Computed volume per atom, density and effective electron mass for crystals of four elements

Below are 14 crystals of four elements with their volume per atom, density and effective electron mass, calculated with PBEsol using VASP 6.6.1.

```
crystal      structure  volume per atom (Å³)  density (g/cm³)  electron mass (mₑ)
BaCaTi2O6          R3m                12.217            5.017               0.930
Sr4ZrTi3O12       Pmmm                12.408            5.201               0.603
NaLi3Nb4N8        R-3m                10.683            5.125               0.546
Rb2NaSbCl6       Fm-3m                30.011            2.924               0.543
RbNaLi2O2       Pmn2_1                15.703            2.720               0.454
K2Na2Cl2O       I4/mmm                26.067            1.921               0.441
ZrTiGe2O6         Pmm2                13.068            4.833               0.438
Y3Al4InO12          R3                11.116            5.090               0.429
HfZnGa2N4        I-42m                12.282            7.425               0.361
BaAlInO4           R3m                14.128            5.761               0.317
Mg4TeSeS2        P-4m2                25.838            2.956               0.247
Zn2Ge2N3Cl3         R3                14.483            4.866               0.217
Mg2Zn3SeS4       I-4m2                21.112            3.555               0.188
Cs2SnPbI6       P4/mmm                47.335            4.747               0.101
```

Where the volume per atom is larger, the density is usually lower. BaAlInO4 and BaCaTi2O6 go against this. BaAlInO4 has the larger volume per atom (14.128 Å³ against 12.217 Å³), yet its density is higher (5.761 g/cm³ against 5.017 g/cm³).

The mean atomic mass explains it. For BaAlInO4 it is 49.02 u, for BaCaTi2O6 only 36.91 u, so BaAlInO4 ends up denser despite its larger volume per atom. Compare Sr4ZrTi3O12 and HfZnGa2N4. Their volume per atom is nearly equal, 12.408 Å³ and 12.282 Å³, while their density clearly differs, 5.201 g/cm³ and 7.425 g/cm³. Of all entries, Cs2SnPbI6 has the largest volume per atom (47.335 Å³) and NaLi3Nb4N8 the smallest volume per atom (10.683 Å³).

These calculations do not show whether all of these crystals can be made. Some of them exist only on paper.